## Crystals that contain nitrogen: elastic constant C12, elastic constant C33 and mean nearest-neighbour distance

For 7 crystals that contain nitrogen I computed the elastic constant C12, elastic constant C33 and mean nearest-neighbour distance with GFN1-xTB in tblite 0.8.0, and the results are collected in the table below.

```
crystal    structure  C12 (GPa)  C33 (GPa)  mean nearest-neighbour distance (Å)
AlGa4As4N      I-4m2         32       87.7                                2.360
Al4As2PN       P-42m         59      100.9                                2.189
Ti3V2CN4        R-3m        180      360.5                                2.005
Si4GeSnN8        R3m         94      449.6                                1.882
GaB4P2N3         R3m        128      492.5                                1.681
Si5SnN8         R-3m        100      499.2                                1.848
B6PN5             R3        149      796.6                                1.617
```

There is a general tendency for the mean nearest-neighbour distance to be smaller where the elastic constant C33 is higher, with some exceptions. One pair that goes against the trend is Si5SnN8 and GaB4P2N3. The elastic constant C33 is 499.2 GPa for Si5SnN8 and 492.5 GPa for GaB4P2N3, while the mean nearest-neighbour distance is 1.848 Å and 1.681 Å, so the mean nearest-neighbour distance of Si5SnN8 is larger despite its higher elastic constant C33. AlGa4As4N has the largest mean nearest-neighbour distance in the table at 2.360 Å, while B6PN5 has the smallest at 1.617 Å.